Here 13 crystals that contain titanium appear with their volume per atom and density, each computed with RPBE using SIESTA.

| crystal | volume per atom (Å³) | density (g/cm³) |
|---|---|---|
| TiSiO4 (F-43m) | 21.3 | 1.82 |
| HfTi2SnO8 (Imm2) | 12.0 | 5.99 |
| ZrHfTi3N5 (Imm2) | 10.9 | 7.38 |
| Ti3GeO8 (P3) | 22.5 | 2.12 |
| Ba2TiSnO6 (Fm-3m) | 14.3 | 6.24 |
| ZrHf2TiO8 (P1) | 11.8 | 7.31 |
| HfTi2N3 (Immm) | 10.7 | 8.22 |
| TiNi2Pt (Heusler) | 13.5 | 11.11 |
| Zr2TiTaN4 (P4/mmm) | 11.4 | 8.49 |
| HfTi2N3 (C2/c) | 10.6 | 8.22 |
| TiSi (rock salt) | 16.9 | 3.72 |
| Zr3Ti2Si3 (P6_3/mcm) | 18.0 | 5.24 |
| SrMgHfTiO6 (Pmmm) | 13.1 | 5.50 |

The density ranges from 1.82 g/cm³ for TiSiO4 to 11.11 g/cm³ for TiNi2Pt. Crystals with a higher density mostly have a smaller volume per atom. TiNi2Pt breaks the pattern relative to ZrHfTi3N5. Its density is higher (11.11 g/cm³ against 7.38 g/cm³), and still its volume per atom is larger (13.5 Å³ against 10.9 Å³). We compare the two factors of the density. The volume per atom of TiNi2Pt is larger, which lowers its density, but its mean atomic mass of 90 u exceeds the 48 u of ZrHfTi3N5 by enough that TiNi2Pt is still the denser crystal. The mean density is 3.59 g/cm³ for the 3 crystals that contain silicon and 7.06 g/cm³ for all others.